The table lists the density of states near the Fermi level and net spin moment per atom of 10 films that contain nickel, which we calculate with LDA (VWN) in FLEUR. We take the crystal structures as relaxed with PBE and do not relax them again.

```
crystal	crystal structure	film	DOS within 0.2 eV of the Fermi level (states/eV per atom)	net moment per atom (μB)
Fe5Ni9Pd6(111)	–	10 Å, Pd at the surface	0.853	1.091
Fe5Ni9Pt6(111)	–	10 Å, Pt at the surface	0.864	1.100
FeNi3(111)	–	10 Å, Ni at the surface	0.927	1.201
Co5Ni2(111)	–	14 Å, Ni at the surface	1.287	1.358
VCrNi4(010)	–	7 Å, Cr at the surface	1.401	0.448
NiPdIr(0001)	–	13 Å, Pd at the surface	1.495	0.145
NiIr2(0001)	–	13 Å, Ir at the surface	1.670	0.000
NiRhIr(0001)	–	13 Å, Rh at the surface	1.708	0.295
Fe2NiRu(110)	P4/mmm	4.2 Å	1.843	1.703
NiPt(110)	P4/mmm	5.8 Å	1.884	0.526
```

For these crystals, knowing the net spin moment per atom tells us little about the density of states near the Fermi level. The 3 crystals that contain iridium have a mean net spin moment per atom of 0.147 μB, and the others have one of 1.061 μB.